# Table of densities of states near the Fermi level for crystals that contain germanium

Below are 14 crystals that contain germanium with their densities of states near the Fermi level. The values come from rSCAN calculations run in VASP. Before these calculations, the structures had been relaxed with r2SCAN. Unlike the other columns, the mean atomic mass needs no calculation. The formula fixes it.

```
crystal      structure  DOS within 0.2 eV of the Fermi level (states/eV per atom)  mean atomic mass (u)
Nb5Ge2SnC2         R3m                                                       0.73                 75.25
Ni3PtSi2Ge2         Pm                                                       0.29                 71.57
VPdGe           P4/nmm                                                       0.91                 76.66
Si3Ge3SnC         Pmm2                                                       0.10                 54.11
Ge2SnPb5C2         R3m                                                       0.38                132.40
SiGe5Sn4          Imm2                                                       0.05                 86.61
GePb4C3          P-4m2                                                       0.19                117.18
GeC            WC type                                                       0.36                 42.32
Pt6Si2Ge           P-6                                                       0.19                144.36
WSiGe               Cm                                                       0.10                 94.85
NbGeSnC           Pmm2                                                       0.54                 74.06
GeSn              Amm2                                                       0.36                 95.67
Ge2Sn5C3           R3m                                                       0.19                 77.48
V3Ge          P6_3/mmc                                                       0.84                 56.36
```

The density of states near the Fermi level is highest for VPdGe, at 0.91 states/eV per atom, and lowest for SiGe5Sn4, at 0.05 states/eV per atom. Knowing the density of states near the Fermi level of a crystal here says little about its mean atomic mass. The 5 crystals that contain silicon have a mean density of states near the Fermi level of 0.15 states/eV per atom. For the others, the mean is 0.50 states/eV per atom.